Each row is one of 11 crystals that contain chromium. The columns give longitudinal speed of sound, shear modulus and density. Every value was calculated with MACE-MPA-0, using MACE.

| crystal | longitudinal speed of sound (km/s) | shear modulus (GPa) | density (g/cm³) |
|---|---|---|---|
| CrNiPdPt (P2/m) | 4.700 | 74 | 12.133 |
| CrFeNiPt (Pmm2) | 4.938 | 87 | 11.675 |
| TaCrH (Amm2) | 5.030 | 81 | 12.235 |
| HfCrN2 (P4/mmm) | 5.840 | 97 | 10.350 |
| CrNi3 (Pmmn) | 6.272 | 101 | 8.513 |
| TaCrN2 (Pmm2) | 6.473 | 145 | 11.179 |
| Cr4Fe3RuN2 (I4/mmm) | 6.779 | 120 | 7.953 |
| Cr4CN3 (Pm-3m) | 7.266 | 101 | 6.629 |
| TaCrMo2N4 (P3m1) | 7.565 | 162 | 10.013 |
| Cr2WSi6 (C222) | 8.039 | 153 | 6.701 |
| Cr4BC (I422) | 9.317 | 209 | 7.145 |

No crystal here exceeds Cr4BC in longitudinal speed of sound, at 9.317 km/s. None falls below CrNiPdPt, at 4.700 km/s. The longitudinal speed of sound and the shear modulus tend to rise together. Crystals with a higher longitudinal speed of sound mostly have a higher shear modulus. The trend fails for Cr4CN3 and TaCrN2. By longitudinal speed of sound, Cr4CN3 is ahead: 7.266 km/s against 6.473 km/s. By shear modulus, the result is lower for Cr4CN3: 101 GPa against 145 GPa.